Here we turn to 10 crystals that contain tantalum. Their formation energy and density, as calculated with r2SCAN+rVV10 in VASP, are listed in the table that follows. Unlike the other columns, the mean atomic mass is not calculated but simply read off from the formula.

```json
[
  {"crystal": "HfTaSe3S", "structure": "P3m1", "formation energy (eV/atom)": -1.2927, "mean atomic mass (u)": 105, "density (g/cm³)": 7.6},
  {"crystal": "TaS2", "structure": "R-3m", "formation energy (eV/atom)": -1.2410, "mean atomic mass (u)": 82, "density (g/cm³)": 6.8},
  {"crystal": "TaMoS4", "structure": "Pmmn", "formation energy (eV/atom)": -1.1511, "mean atomic mass (u)": 68, "density (g/cm³)": 6.0},
  {"crystal": "TaN", "structure": "zinc blende", "formation energy (eV/atom)": -0.8887, "mean atomic mass (u)": 97, "density (g/cm³)": 12.2},
  {"crystal": "TaW2MoSe8", "structure": "Pmm2", "formation energy (eV/atom)": -0.7134, "mean atomic mass (u)": 106, "density (g/cm³)": 8.4},
  {"crystal": "TaSn3SeS7", "structure": "P3m1", "formation energy (eV/atom)": -0.6853, "mean atomic mass (u)": 70, "density (g/cm³)": 5.1},
  {"crystal": "TaAlOs2", "structure": "Heusler", "formation energy (eV/atom)": -0.6662, "mean atomic mass (u)": 147, "density (g/cm³)": 16.5},
  {"crystal": "TaNbTe3S", "structure": "P3m1", "formation energy (eV/atom)": -0.6379, "mean atomic mass (u)": 115, "density (g/cm³)": 7.5},
  {"crystal": "Ta3WTe7S", "structure": "Pm", "formation energy (eV/atom)": -0.3698, "mean atomic mass (u)": 138, "density (g/cm³)": 8.9},
  {"crystal": "TaFeSb", "structure": "half-Heusler", "formation energy (eV/atom)": -0.2010, "mean atomic mass (u)": 120, "density (g/cm³)": 11.6}
]
```

The formation energy is highest for TaFeSb, where it reaches -0.2010 eV/atom, and lowest for HfTaSe3S, where it comes to -1.2927 eV/atom. In most cases, a crystal with a higher formation energy also has a higher mean atomic mass, though this should be read as a tendency rather than a strict rule.

Looking closely, TaSn3SeS7 and HfTaSe3S do not fit the pattern. The formation energy is -0.6853 eV/atom for TaSn3SeS7 and -1.2927 eV/atom for HfTaSe3S, while the mean atomic mass is 70 u for TaSn3SeS7 and 105 u for HfTaSe3S, so the mean atomic mass of TaSn3SeS7 is lower. Another case of this kind is TaFeSb set beside TaAlOs2: the formation energy of TaFeSb is higher (-0.2010 eV/atom versus -0.6662 eV/atom), whereas its mean atomic mass is lower, 120 u against 147 u for TaAlOs2.